### Band gap and maximum zone-centre phonon frequency without LO shift of crystals of space group P-6m2 that contain sulfur

The table below lists the band gap and maximum zone-centre phonon frequency without LO shift of 11 crystals of space group P-6m2 that contain sulfur, calculated with PBE in VASP 6.6.1.

```
crystal,band gap (eV),"max. phonon at Γ, no LO shift (cm⁻¹)"
La2ZrS2N2,0.388,453.9
BeAl2P2S,0.456,877.6
TiMoCS,0.000,648.7
La2Se2S,1.292,303.1
AlGaIn2S6,0.180,417.7
Ni2SeS,0.000,222.8
ScTaS2,0.000,407.2
Lu2BeP2S,0.912,914.5
BaSrZr2S6,0.000,365.1
Mg3Se2S,1.769,353.3
LuTaS2,0.000,396.9
```

Averaged over the 3 crystals that contain selenium, the band gap was 1.020 eV. For the remaining crystals the mean was 0.242 eV. Across the table, the band gap gave no clear indication of the maximum zone-centre phonon frequency without LO shift.